Calculated distance to the site's neighbours and change in volume per atom of point defects in crystals that contain silicon

For 7 point defects in crystals that contain silicon, the distance to the site's neighbours and change in volume per atom were calculated in MACE with MACE-MPA-0, and the table collects the results.

```json
[
  {"crystal": "CoNiPt2Si2", "crystal structure": "R3m", "defect": "25% Zn", "mean distance to neighbours (Å)": 2.44, "change in volume (%)": 1.517},
  {"crystal": "SiGe2", "crystal structure": "C2/m", "defect": "8.33% Al", "mean distance to neighbours (Å)": 2.47, "change in volume (%)": 0.733},
  {"crystal": "Ti3WSi8", "crystal structure": "Amm2", "defect": "Ge-doped, cell of 36 atoms", "mean distance to neighbours (Å)": 2.53, "change in volume (%)": 0.587},
  {"crystal": "Ni5Pd2IrSi8", "crystal structure": "Pm", "defect": "10% Li", "mean distance to neighbours (Å)": 2.56, "change in volume (%)": 0.504},
  {"crystal": "FeSi", "crystal structure": "P2_13", "defect": "12.5% Co", "mean distance to neighbours (Å)": 2.52, "change in volume (%)": -0.380},
  {"crystal": "ZrReSi", "crystal structure": "P-62m", "defect": "Ti-doped, cell of 27 atoms", "mean distance to neighbours (Å)": 2.84, "change in volume (%)": -1.068},
  {"crystal": "SiSn", "crystal structure": "R3m", "defect": "As-doped, cell of 32 atoms", "mean distance to neighbours (Å)": 2.70, "change in volume (%)": -1.142}
]
```

The distance to the site's neighbours ranged from 2.44 Å for CoNiPt2Si2 with 25% Zn to 2.84 Å for Ti-doped ZrReSi. As a tendency, crystals with a larger change in volume per atom showed a smaller distance to the site's neighbours. One exception was Ge-doped Ti3WSi8: its change in volume per atom was larger than that of FeSi with 12.5% Co (0.587 % against -0.380 %), yet its distance to the site's neighbours was larger (2.53 Å against 2.52 Å).